Calculations with PBE in VASP 6.6.1 give the net spin moment per atom and mean nearest-neighbour distance of 11 crystals of space group C2/m that contain platinum. The table collects the results. The mean atomic mass is not a result of the calculations. It follows directly from the formula.

```
crystal	mean atomic mass (u)	net moment per atom (μB)	mean nearest-neighbour distance (Å)
Fe3Ni2AgPt6	130.27	1.12	2.6524
ZnNi3Pt2	105.27	0.27	2.6046
CoPt	127.01	1.13	2.5927
MnNi2Pt	91.85	1.28	2.5908
Ni3Pt2	113.25	0.57	2.5812
CoNi2Pt	92.85	0.86	2.5301
PtMoPb2Cl12	70.68	0.12	2.4267
MnPtS2	78.53	0.00	2.3943
PtMoPb2F12	58.34	0.12	2.0393
MnPt3O8	64.01	0.25	1.9620
FeCuPt2O4	71.69	0.14	1.9461
```

Of all entries, Fe3Ni2AgPt6 has the largest mean nearest-neighbour distance (2.6524 Å). At the other end stands FeCuPt2O4, with 1.9461 Å. On the whole, the mean nearest-neighbour distance is larger where the mean atomic mass is higher. This is a tendency, not a law. Compare FeCuPt2O4 and PtMoPb2F12. The mean atomic mass of FeCuPt2O4 is higher, at 71.69 u against 58.34 u. Yet its mean nearest-neighbour distance is smaller: 1.9461 Å against 2.0393 Å.